## Computed volume per atom and density of crystals that contain potassium

SevenNet-l3i5+D3(BJ) calculations in SevenNet 0.13.0 gave the volume per atom and density listed here for 11 crystals that contain potassium. Unlike the other columns, the mean atomic mass followed directly from the formula.

| crystal | structure | mean atomic mass (u) | volume per atom (Å³) | density (g/cm³) |
|---|---|---|---|---|
| K2Te | antifluorite | 68.60 | 43.6 | 2.6 |
| K3NaSe2 | P-4m2 | 49.70 | 33.9 | 2.4 |
| K2Na2I2O | I4/mmm | 56.28 | 30.3 | 3.1 |
| KBiS2 | R-3m | 78.05 | 26.6 | 4.9 |
| K2S3 | Cmc2_1 | 34.88 | 26.2 | 2.2 |
| KSbO3 | R-3 | 41.77 | 15.6 | 4.5 |
| K3TaO8 | I-42m | 35.52 | 15.3 | 3.9 |
| KLaZr2O6 | Amm2 | 45.64 | 14.5 | 5.2 |
| KNaNiF4 | I4mm | 28.11 | 14.3 | 3.3 |
| KNbO3 | P4mm | 36.00 | 13.3 | 4.5 |
| K2TaNbO6 | P4mm | 44.80 | 13.1 | 5.7 |

At the top of the range in volume per atom stood K2Te with 43.6 Å³, and at the bottom K2TaNbO6 with 13.1 Å³. On the whole, a larger volume per atom went with a lower density in this table.

Against this tendency, KBiS2 had a larger volume per atom than KNaNiF4 (26.6 Å³ and 14.3 Å³) but a higher density (4.9 g/cm³ and 3.3 g/cm³). Density is the mean atomic mass divided by the volume per atom. For KBiS2 the mean atomic mass was 78.05 u, against 28.11 u for KNaNiF4, which made KBiS2 denser despite its larger volume per atom. The tendency also failed for K2Te compared with K2S3: the volume per atom was 43.6 Å³ for K2Te and 26.2 Å³ for K2S3, so K2Te had the larger volume per atom, but the density of K2Te (2.6 g/cm³) was higher than that of K2S3 (2.2 g/cm³). Compared with K2S3, the crystal K2Te had the larger volume per atom and still the higher density. This followed from density being mean atomic mass over volume per atom: the atoms of K2Te averaged 68.60 u and those of K2S3 34.88 u. With a volume per atom of 26.6 Å³, KBiS2 was close to K2S3 at 26.2 Å³. In density, however, the two stood apart, at 4.9 g/cm³ and 2.2 g/cm³.